**Crystals of the Cu3Au type that contain molybdenum: mean nearest-neighbour distance and formation energy**

Here we collect the mean nearest-neighbour distance and formation energy of 8 crystals of the Cu3Au type that contain molybdenum. The values come from calculations with PET-OMat-S, run in UPET 0.3.1. Unlike the other columns, the mean atomic mass is not computed. It is fixed by the formula.

```
crystal	mean atomic mass (u)	mean nearest-neighbour distance (Å)	formation energy (eV/atom)
PtMo3	120.7	2.8024	-0.0952
Zn3Mo	73.0	2.7344	-0.0327
Co3Mo	68.2	2.5324	-0.0069
AlMo3	78.7	2.7970	0.0582
NiMo3	86.6	2.7344	0.1091
CuMo3	87.8	2.7552	0.1924
Cd3Mo	108.3	2.9981	0.3432
AgMo3	98.9	2.8227	0.4056
```

Cd3Mo has the largest mean nearest-neighbour distance in the table, 2.9981 Å. Co3Mo has the smallest, 2.5324 Å. Crystals with a larger mean nearest-neighbour distance mostly have a higher mean atomic mass as well. AlMo3 and NiMo3 go against this trend. AlMo3 has the larger mean nearest-neighbour distance of the two, 2.7970 Å against 2.7344 Å. Yet its mean atomic mass is lower: 78.7 u against 86.6 u. PtMo3 and AlMo3 have nearly the same mean nearest-neighbour distance, 2.8024 Å and 2.7970 Å. Their mean atomic mass differs clearly: 120.7 u against 78.7 u.